### Calculated minimum direct gap, effective electron mass and energy above the bulk of sheets that contain oxygen

For 17 sheets that contain oxygen, the minimum direct gap, effective electron mass and energy above the bulk were calculated with VASP at the rev-vdW-DF2 level. The results are given in the table.

```
crystal            form  minimum direct gap (eV)  electron mass (mₑ)  energy above the bulk (J/m²)
B2O3           4 layers                     5.18                 0.6                         0.285
Ge3Sb2O9   single layer                     3.98                 6.0                         0.657
CdMoTeO6   single layer                     3.27                 1.1                         0.453
BiClO          2 layers                     3.13                 0.3                         0.393
MgH2O2         3 layers                     3.08                 0.8                         0.484
Bi2BrClO2      2 layers                     2.78                 0.3                         0.337
MoO3       single layer                     2.55                 0.6                         0.278
NbSn2BiO6      2 layers                     2.44                 1.5                         0.208
SnPb3O4    single layer                     2.33                 0.5                         0.335
Hg2MoO4        2 layers                     2.12                 0.5                         0.553
PtO2           2 layers                     1.98                 1.1                         0.385
MgSnO2         3 layers                     1.94                 0.5                         0.425
CdH2O2         4 layers                     1.80                 0.3                         0.484
Sb2S2O         2 layers                     1.53                 1.1                         0.433
GeO            3 layers                     1.43                 0.4                         0.499
MoBr2O2        2 layers                     1.12                 0.7                         0.204
Tl2O           4 layers                     0.85                 0.4                         0.296
```

Within this table, the minimum direct gap shows no recognisable trend with the energy above the bulk. Among the crystals listed, the energy above the bulk is highest for Ge3Sb2O9, at 0.657 J/m², and lowest for MoBr2O2, at 0.204 J/m².